The table lists band gap, lattice parameter b and volume per atom for 12 crystals of space group Cm that contain antimony, calculated with LDA in GPAW.

\begin{tabular}{lrrr}
\hline
crystal & band gap (eV) & b (Å) & volume per atom (Å³) \\
\hline
AlIn5Sb5P & 0.00 & 4.4351 & 30.8 \\
AlGa2InSb4 & 0.28 & 4.3476 & 29.1 \\
AlGa2InSb3As & 0.00 & 4.2753 & 27.7 \\
Al2InSb2As & 0.63 & 4.2778 & 27.7 \\
Ca2Mg3CdSb4 & 0.54 & 4.5762 & 26.6 \\
Ca2MgCd3Sb4 & 0.31 & 4.5706 & 26.6 \\
AlGa2InSb2As2 & 0.17 & 4.2056 & 26.2 \\
Al3Ga5Sb4As4 & 0.00 & 4.1259 & 25.0 \\
Mg6Sb3As & 0.22 & 4.4589 & 23.8 \\
Al3Ga2SbAs2P2 & 0.82 & 3.9916 & 22.4 \\
Mg6SbAs3 & 0.59 & 4.3011 & 21.5 \\
Ni3Sn2Sb2 & 0.00 & 3.9755 & 17.2 \\
\hline
\end{tabular}

From these data, no systematic connection between lattice parameter b and band gap can be stated.

LDA usually underestimates volumes slightly, so the densities come out slightly high.